Values of product of resistivity and mean free path, Drude plasma energy, density and volume per atom in a set of crystals of three elements

Below are PBE values of product of resistivity and mean free path, Drude plasma energy, density and volume per atom for 6 crystals of three elements, all calculated with VASP.

| crystal | structure | resistivity × mean free path (×10⁻¹⁶ Ω m²) | Drude plasma energy (eV) | density (g/cm³) | volume per atom (Å³) |
|---|---|---|---|---|---|
| V2AlCu | P3m1 | 10.16 | 3.69 | 5.840 | 13.677 |
| MgNi3C | Pm-3m | 11.48 | 3.28 | 6.329 | 11.146 |
| PdPtTe4 | C2/m | 17.22 | 4.51 | 8.811 | 25.503 |
| CoNiSn2 | P4/mmm | 11.59 | 4.76 | 9.209 | 16.005 |
| ZrHfC2 | R-3m | 29.73 | 3.30 | 9.524 | 12.803 |
| Al3Rh2Ir | Cmmm | 18.33 | 4.55 | 9.759 | 13.583 |

The Drude plasma energy is usually higher where the volume per atom is larger. Compared with Al3Rh2Ir, V2AlCu has a larger volume per atom (13.677 Å³ versus 13.583 Å³) and yet a lower Drude plasma energy (3.69 eV versus 4.55 eV). MgNi3C sits at the bottom of the volume per atom range with 11.146 Å³, and PdPtTe4 at the top with 25.503 Å³. V2AlCu and Al3Rh2Ir have nearly the same volume per atom, 13.677 Å³ and 13.583 Å³, but their Drude plasma energy differs clearly, 3.69 eV against 4.55 eV. With PBE, calculated volumes are usually a little too large. The densities are correspondingly a little too low.